# Calculated substitution energy and gap between filled and empty levels of point defects in crystals that contain fluorine

For 11 point defects in crystals that contain fluorine, the substitution energy and gap between filled and empty levels have been calculated with PBE, using CP2K. The results are collected in the table below.

| crystal | crystal structure | defect | substitution energy (eV) | gap between filled and empty levels (eV) |
|---|---|---|---|---|
| AlF3 | ReO3 type | Ti-doped, cell of 32 atoms | 1.139 | 0.0 |
| RbF | rock salt | Cs-doped, cell of 32 atoms | 0.138 | 5.4 |
| CaCdF4 | P4/mmm | Na-doped, cell of 24 atoms | 1.254 | 0.0 |
| LiPF6 | R-3 | Ge-doped, +3% biaxial strain in the (0001) plane, cell of 32 atoms | 4.139 | 0.0 |
| NaYF4 | R-3m | Sc-doped, cell of 24 atoms | 0.945 | 5.9 |
| GaF3 | R-3c | Fe-doped, cell of 32 atoms | 1.416 | 2.1 |
| CsCdF3 | cubic perovskite | Rb-doped, cell of 40 atoms | 0.029 | 3.2 |
| YAgF4 | R-3m | Hf-doped, cell of 24 atoms | 2.146 | 0.0 |
| LuSc2F9 | Cmmm | Bi-doped, cell of 24 atoms | 7.124 | 5.7 |
| YF3 | ReO3 type | In-doped, cell of 32 atoms | 6.649 | 5.6 |
| MgZnF4 | Cmmm | Al-doped, −2% biaxial strain in the (001) plane, cell of 24 atoms | −1.542 | 0.0 |

The data do not show any evident connection between the gap between filled and empty levels and the substitution energy.